Below you'll find 17 crystals that contain beryllium with their volume per atom and band gap. These are calculated values. The method was LDA, run in GPAW.

```
crystal,structure,volume per atom (Å³),band gap (eV)
Be2SiSnN4,I-42m,9.375,2.9
BeAl,WC type,12.365,0.0
Ta3Be2,P4/mbm,13.480,0.0
BeS,wurtzite,13.895,3.3
ZrBeSi,P6_3/mmc,13.914,0.0
Hf2Be2AlSb,P-6m2,15.643,0.0
BeSe,zinc blende,16.466,2.4
BeGeP2,I-42d,16.958,0.7
ZnBeSe2,R3m,18.958,2.2
BeSnP2,I-42d,19.072,0.8
Mg3BeGe4P8,C2,20.359,0.9
Be6Te5Se,Cm,20.529,1.8
BeSnS2,P3m1,20.801,0.4
BeSnAs2,I-42d,21.335,0.6
BeGeSb2,R3m,24.181,0.0
Be2BiI,P3m1,24.370,0.0
Zn3BeTe4,P3m1,25.346,1.6
```

There is no clear link between volume per atom and band gap among these crystals. Similar volume per atom doesn't mean similar band gap here. ZnBeSe2 and BeSnP2 have 18.958 Å³ and 19.072 Å³ for the first, and 2.2 eV and 0.8 eV for the second.

The band gaps here are from LDA. Those are usually smaller than what is measured.